### Calculated values of elastic constant C33, elastic constant C13 and volume per atom for crystals of space group P4/mmm that contain oxygen

The table below lists the elastic constant C33, elastic constant C13 and volume per atom of 10 crystals of space group P4/mmm that contain oxygen. All values were calculated with PET-OMat-S in UPET 0.3.1.

```
crystal    C33 (GPa)  C13 (GPa)  volume per atom (Å³)
MgCdO2           207       98.6                 12.04
K2NbVO6          357       74.1                 12.46
LaTi2BiO6        267      122.7                 12.55
Ca2TaFeO6        267       80.3                 12.55
Sr2VPtO6         373       96.7                 12.57
Sr2VSbO6         305       75.3                 13.11
KScFe2O4          64       15.3                 13.62
W3MoO12          571       33.1                 14.24
Sr2CrAgO4        138       24.6                 14.94
ZrCdSeO2          97       19.9                 18.84
```

The elastic constant C13 and the volume per atom broadly run in opposite directions. Sr2VPtO6 and K2NbVO6 form an exception. The elastic constant C13 of Sr2VPtO6 (96.7 GPa) is higher than that of K2NbVO6 (74.1 GPa). Even so, the volume per atom of Sr2VPtO6 (12.57 Å³) is larger than that of K2NbVO6 (12.46 Å³).

The comparison of Sr2CrAgO4 and KScFe2O4 likewise runs against the tendency. Sr2CrAgO4 has an elastic constant C13 of 24.6 GPa, which is higher than the 15.3 GPa of KScFe2O4. Its volume per atom of 14.94 Å³ is nevertheless larger than the 13.62 Å³ of KScFe2O4. Of all crystals in the table, LaTi2BiO6 has the highest elastic constant C13, at 122.7 GPa. The lowest elastic constant C13 belongs to KScFe2O4, at 15.3 GPa.